## Calculated density, net spin moment per atom and degree of spin polarisation near the Fermi level of crystals that contain palladium

The density, net spin moment per atom and degree of spin polarisation near the Fermi level given below for 8 crystals that contain palladium were obtained from revTPSS calculations performed with VASP 6.6.1.

| crystal | density (g/cm³) | net moment per atom (μB) | degree of spin polarisation (%) |
|---|---|---|---|
| Fe3Co2Pd (P4/mmm) | 9.2 | 2.05 | 56.1 |
| MnFeNiPd (P4mm) | 9.1 | 1.92 | 53.0 |
| FePd (CsCl type) | 9.9 | 1.71 | 82.3 |
| Fe3PdN (Pm-3m) | 8.6 | 1.66 | 68.9 |
| FePd (WC type) | 10.1 | 1.58 | 70.1 |
| CoPd (WC type) | 10.7 | 1.09 | 71.7 |
| NiPd (WC type) | 10.7 | 0.54 | 82.7 |
| Co2Cu4PdPt (P4mm) | 11.6 | 0.49 | 45.2 |

The density and the net spin moment per atom are inversely correlated in this set: a higher density is mostly accompanied by a smaller net spin moment per atom. Fe3Co2Pd and Fe3PdN provide a counterexample. The density of Fe3Co2Pd is higher (9.2 g/cm³ against 8.6 g/cm³), but the net spin moment per atom of Fe3Co2Pd is larger (2.05 μB against 1.66 μB). A mean density of 9.4 g/cm³ is found for the 5 crystals that contain iron, and a mean of 11.0 g/cm³ for all others.